This table holds calculated band gap and mean nearest-neighbour distance for 7 films with (11-20) faces that contain selenium. The calculations used PBE as implemented in Quantum ESPRESSO 7.5.

| crystal | crystal structure | film | band gap (eV) | mean nearest-neighbour distance (Å) |
|---|---|---|---|---|
| KIn2AgSe2(11-20) | P-3m1 | 6.1 Å | 0.00 | 2.8326 |
| Pb3Se2S(11-20) | P-3m1 | 6.5 Å | 0.00 | 2.8952 |
| Pb2TeSe(11-20) | R-3m | 6.8 Å | 0.00 | 3.0771 |
| Pb2SeS(11-20) | R-3m | 4.3 Å | 1.69 | 2.7606 |
| ZnCdSe2(11-20) | P3m1 | 8.4 Å | 1.71 | 2.4890 |
| Zn3Se2S(11-20) | P3m1 | 4.0 Å | 2.54 | 2.3366 |
| Ca2Zn2SeS3(11-20) | P3m1 | 4.2 Å | 2.67 | 2.4268 |

A larger mean nearest-neighbour distance mostly goes with a smaller band gap in this table. Compare Ca2Zn2SeS3(11-20) and Zn3Se2S(11-20): mean nearest-neighbour distance 2.4268 Å against 2.3366 Å, band gap 2.67 eV against 2.54 eV. Despite the larger mean nearest-neighbour distance, Ca2Zn2SeS3(11-20) has the larger band gap. The 3 crystals that contain zinc have a mean band gap of 2.31 eV, the others one of 0.42 eV.